# Table of calculated minimum direct gap and density: crystals that contain vanadium

Below are 9 crystals that contain vanadium, each with its minimum direct gap and density as calculated with PBEsol in CP2K.

```
crystal      structure  minimum direct gap (eV)  density (g/cm³)
VAlO4            I-4m2                      0.8              3.9
VAgO3            Fd-3m                      1.0              5.7
VRuSb     half-Heusler                      1.0              8.4
Li2VBiO6            R3                      1.1              5.5
TaVO5               Pm                      1.3              6.0
V2CdO6            C2/m                      2.5              4.2
LuYV2O8            I-4                      2.6              6.0
LuScV2O8         I-4m2                      2.7              5.1
LaVO4         I4_1/amd                      3.0              4.6
```

The density does not follow the minimum direct gap in any clear way here. The highest density belongs to VRuSb (8.4 g/cm³), the lowest to VAlO4 (3.9 g/cm³).